### Films with (010) faces, minimum direct gap, surface energy, electron affinity and ionisation energy

The table below lists 7 films with (010) faces with their minimum direct gap, surface energy, electron affinity and ionisation energy. All values were calculated with PBE in Quantum ESPRESSO.

```
crystal          crystal structure    film  minimum direct gap (eV)  surface energy (J/m²)  electron affinity (eV)  ionisation energy (eV)
HfSnO4(010)                   Cmmm  10.3 Å                      1.4                    1.2                     5.6                     6.9
VInO4(010)                    P2/c  17.2 Å                      1.6                    0.4                     5.2                     6.8
TaNbO5(010)                     Cm   5.8 Å                      2.6                    0.6                     3.7                     6.2
ZnSiN2(010)                 Pna2_1  12.6 Å                      2.7                    1.9                     3.6                     6.0
CaMgC4(010)                     Cm   7.4 Å                      2.9                    0.4                     3.2                     6.0
TeO2(010)               P2_12_12_1   5.1 Å                      3.1                    0.3                     2.8                     5.9
CsRbAu2Se2(010)               Amm2  10.8 Å                      1.5                    0.1                     2.5                     4.0
```

Of all crystals here, CsRbAu2Se2(010) comes out with the lowest surface energy, 0.1 J/m². At the other end is ZnSiN2(010), with 1.9 J/m². In most cases, the crystal with the larger electron affinity also has the higher surface energy. VInO4(010) and ZnSiN2(010) go against this tendency. With an electron affinity of 5.2 eV, VInO4(010) is above ZnSiN2(010) (3.6 eV), while the surface energy of VInO4(010), 0.4 J/m², is lower than that of ZnSiN2(010), 1.9 J/m².